Calculated work function, mean nearest-neighbour distance and surface energy for films with (010) faces

Below you will find work function, mean nearest-neighbour distance and surface energy of 7 films with (010) faces. The numbers come from optB88-vdW calculations run in SIESTA 5.4.2.

| crystal | crystal structure | film | work function (eV) | mean nearest-neighbour distance (Å) | surface energy (J/m²) |
|---|---|---|---|---|---|
| In2Pd(010) | I4/mmm | 5.5 Å | 4.08 | 2.929 | 0.748 |
| BaN2(010) | C2/c | 8.7 Å | 1.66 | 1.734 | 0.866 |
| CdAg2(010) | Immm | 8.3 Å | 4.07 | 2.945 | 1.097 |
| La2AuPt(010) | Amm2 | 3.9 Å | 1.84 | 2.895 | 1.288 |
| Ni2SiGe(010) | Pmn2_1 | 10.7 Å | 4.65 | 2.348 | 1.843 |
| TiMoSi2(010) | P2_1/m | 9.9 Å | 4.48 | 2.482 | 2.086 |
| CoNiCu(010) | Imm2 | 8.8 Å | 4.74 | 2.447 | 2.423 |

For surface energy, the range runs from 0.748 J/m² for In2Pd(010) up to 2.423 J/m² for CoNiCu(010). Sorting by surface energy mostly sorts by work function as well: crystals with a higher surface energy generally show a larger work function. La2AuPt(010) and In2Pd(010) are a case where it does not hold. La2AuPt(010) has 1.288 J/m² for surface energy and In2Pd(010) has 0.748 J/m², yet the work function of La2AuPt(010) is smaller, at 1.84 eV against 4.08 eV.